# Values of mean nearest-neighbour distance and surface energy for films that contain hafnium

For 10 films that contain hafnium, the mean nearest-neighbour distance and surface energy were computed with SevenNet-l3i5 using SevenNet, and the results are given in the table.

| crystal | crystal structure | film | mean nearest-neighbour distance (Å) | surface energy (J/m²) |
|---|---|---|---|---|
| K4HfCS6(010) | Imm2 | 5.7 Å | 2.3792 | 0.26 |
| Li2HfF6(11-20) | P-31m | 7.5 Å | 1.9168 | 0.85 |
| Hf2In2O7(010) | C2/m | 4.5 Å | 1.9991 | 0.92 |
| KLaHf2O6(100) | I-42m | 11.4 Å | 2.1342 | 0.99 |
| Sr2HfRuO6(100) | I4/m | 5.7 Å | 2.0460 | 1.00 |
| Hf4CN(010) | Cmmm | 7.5 Å | 2.2186 | 1.16 |
| Hf2NiRu(110) | Heusler | 6.8 Å | 2.6679 | 1.20 |
| Na2HfZnO4(010) | C2/m | 7.8 Å | 2.0948 | 1.37 |
| ZrHfTi2N4(100) | I4/mmm | 11.0 Å | 2.1463 | 1.42 |
| HfSnO4(010) | Pnc2 | 4.9 Å | 1.9774 | 1.59 |

Within this set, the surface energy does not follow the mean nearest-neighbour distance in any recognizable way. Of the crystals listed, HfSnO4(010) has the highest surface energy, at 1.59 J/m², and K4HfCS6(010) has the lowest, at 0.26 J/m².